For 6 crystals of space group Cmmm that contain platinum, the lattice parameter b, lattice parameter c and density of states near the Fermi level listed here were calculated with LDA, using GPAW.

```json
[
  {"crystal": "CuPt3", "b (Å)": 7.627, "c (Å)": 2.71, "DOS within 0.2 eV of the Fermi level (states/eV per atom)": 0.78},
  {"crystal": "Pt3Rh", "b (Å)": 7.717, "c (Å)": 2.73, "DOS within 0.2 eV of the Fermi level (states/eV per atom)": 1.76},
  {"crystal": "PdPt3", "b (Å)": 7.742, "c (Å)": 2.74, "DOS within 0.2 eV of the Fermi level (states/eV per atom)": 1.78},
  {"crystal": "Ag3Pt", "b (Å)": 7.805, "c (Å)": 2.83, "DOS within 0.2 eV of the Fermi level (states/eV per atom)": 0.32},
  {"crystal": "CoPt3O6", "b (Å)": 9.751, "c (Å)": 3.14, "DOS within 0.2 eV of the Fermi level (states/eV per atom)": 0.30},
  {"crystal": "CrPt5", "b (Å)": 11.553, "c (Å)": 3.86, "DOS within 0.2 eV of the Fermi level (states/eV per atom)": 1.32}
]
```

Every crystal holds the same rank by lattice parameter b as by lattice parameter c. Of the crystals listed, CrPt5 has the largest lattice parameter c, 3.86 Å, and CuPt3 the smallest, 2.71 Å.